# Calculated effective hole mass, formation energy and band gap for crystals that contain phosphorus

We look at 9 crystals that contain phosphorus in this table. The effective hole mass, formation energy and band gap were calculated with PBE+D3, using VASP 6.6.1.

```
crystal       structure  hole mass (mₑ)  formation energy (eV/atom)  band gap (eV)
Al3Ga2InP6         P31m           0.312                     -0.4962            1.5
Sr2HgP2            Ibam           0.308                     -0.7673            0.4
Mg3P2             P-3m1           0.312                     -0.7087            1.2
Sr2CdP2            Ibam           0.397                     -0.8813            1.0
Al2AsP              R3m           0.310                     -0.5510            1.3
GaP         zinc blende           0.207                     -0.4455            1.6
In5AsP4             I-4           0.078                     -0.2445            0.4
Sr2ZnP2            Ibam           0.413                     -0.9670            0.8
CaBe2AsP           C2/m           0.238                     -0.6956            0.6
```

In most cases a higher formation energy goes with a smaller effective hole mass. Take Al3Ga2InP6 and Sr2HgP2. The formation energy of Al3Ga2InP6 is higher, -0.4962 eV/atom against -0.7673 eV/atom. But its effective hole mass is larger, 0.312 mₑ against 0.308 mₑ. The effective hole mass spans a range from 0.078 mₑ for In5AsP4 to 0.413 mₑ for Sr2ZnP2.